Point defects in crystals that contain copper compared by change in volume per atom and distance to the site's neighbours

The table below lists the change in volume per atom and distance to the site's neighbours of 9 point defects in crystals that contain copper, all calculated with HSEsol in the unnamed plane-wave code.

| crystal | crystal structure | defect | change in volume (%) | mean distance to neighbours (Å) |
|---|---|---|---|---|
| Cu3Pd | Cu3Au type | 3.7% Au | 1.362 | 2.6550 |
| Cu3AsSe4 | I-42m | 6.67% Cd | 2.146 | 2.6246 |
| GaCuSe2 | I-42d | O-doped, cell of 40 atoms | -1.815 | 2.2808 |
| GaCuO2 | Pna2_1 | 12.5% Al | -0.872 | 1.7612 |
| InCuSe2 | I-42d | Co-doped, cell of 40 atoms | -1.620 | 2.4175 |
| InCuTe2 | I-42d | Ag-doped, cell of 32 atoms | 1.376 | 2.7287 |
| Cu3Ge | P6_3/mmc | Ag-doped, cell of 24 atoms | 2.277 | 2.6639 |
| BaCu6As2 | P4/mmm | Ge-doped, cell of 36 atoms | 0.189 | 2.4273 |
| CuBC4N4 | P-43m | Al-doped, cell of 40 atoms | -1.609 | 1.8264 |

Looking down the change in volume per atom column, the largest value belongs to Ag-doped Cu3Ge (2.277 %) and the smallest to O-doped GaCuSe2 (-1.815 %). On the whole, crystals with a larger change in volume per atom also have a larger distance to the site's neighbours, though not every pair follows this. Not all crystals follow this pattern. The change in volume per atom is larger for GaCuO2 with 12.5% Al (-0.872 %) than for O-doped GaCuSe2 (-1.815 %), whereas the distance to the site's neighbours of GaCuO2 with 12.5% Al (1.7612 Å) is smaller than that of O-doped GaCuSe2 (2.2808 Å). Co-doped InCuSe2 and Al-doped CuBC4N4 are almost twins in change in volume per atom (-1.620 % and -1.609 %) but not in distance to the site's neighbours, where they reach 2.4175 Å and 1.8264 Å.